The table below holds 10 crystals that contain beryllium. Its columns give the band gaps. The values come from calculations with r2SCAN in VASP 6.6.1. The column for mean atomic mass comes from the chemical formula alone.

```
crystal   structure  band gap (eV)  mean atomic mass (u)
BeS        P6_3/mmc           4.45                 20.54
BeSe             Cm           3.04                 43.99
Be4Te3S       P-43m           2.26                 56.36
BeCd3S4       P-43m           2.18                 59.31
Be5Te            P3           0.23                 28.78
BaBe3         Fm-3m           0.00                 41.09
LiBe3    Cu3Au type           0.00                  8.49
BeSiSb2       P-4m2           0.00                 70.15
BeC2       P6_3/mmc           0.00                 11.01
BeGeSb2       P-4m2           0.00                 81.29
```

Consider the 3 crystals that contain sulfur. Their band gap averages 2.96 eV. For all other crystals, the average is 0.47 eV. The mean atomic mass and the band gap show no clear relation in this table.